In this experiment 7 crystals that contain cadmium were calculated with PBEsol in the unnamed code, and their band gap, density and mean nearest-neighbour distance are set out below. Mean atomic masses were obtained from the formulae rather than computed.

<table>
<tr><th>crystal</th><th>mean atomic mass (u)</th><th>band gap (eV)</th><th>density (g/cm³)</th><th>mean nearest-neighbour distance (Å)</th></tr>
<tr><td>CaCdSn2P4 (I-4)</td><td>64.23</td><td>0.755</td><td>4.0</td><td>2.5528</td></tr>
<tr><td>SrCd2P2 (P-3m1)</td><td>74.88</td><td>0.782</td><td>5.4</td><td>2.7079</td></tr>
<tr><td>Zn3CdTe4 (P6_3mc)</td><td>102.37</td><td>1.055</td><td>5.8</td><td>2.6507</td></tr>
<tr><td>CdNiTeSe (R3m)</td><td>94.42</td><td>0.000</td><td>6.3</td><td>2.4084</td></tr>
<tr><td>Cd2TeS (Pmmn)</td><td>96.12</td><td>0.000</td><td>6.8</td><td>2.7319</td></tr>
<tr><td>LiCd3 (Cu3Au type)</td><td>86.04</td><td>0.000</td><td>7.4</td><td>3.0116</td></tr>
<tr><td>YCdPd (P-62m)</td><td>102.58</td><td>0.000</td><td>8.1</td><td>2.8401</td></tr>
</table>

On the whole, the mean nearest-neighbour distance is larger where the density is higher. The tendency fails for CdNiTeSe relative to SrCd2P2: the density is higher for CdNiTeSe (6.3 g/cm³, as against 5.4 g/cm³), whereas the mean nearest-neighbour distance is smaller (2.4084 Å, as against 2.7079 Å). LiCd3 shows the largest mean nearest-neighbour distance in the table (3.0116 Å), CdNiTeSe the smallest (2.4084 Å).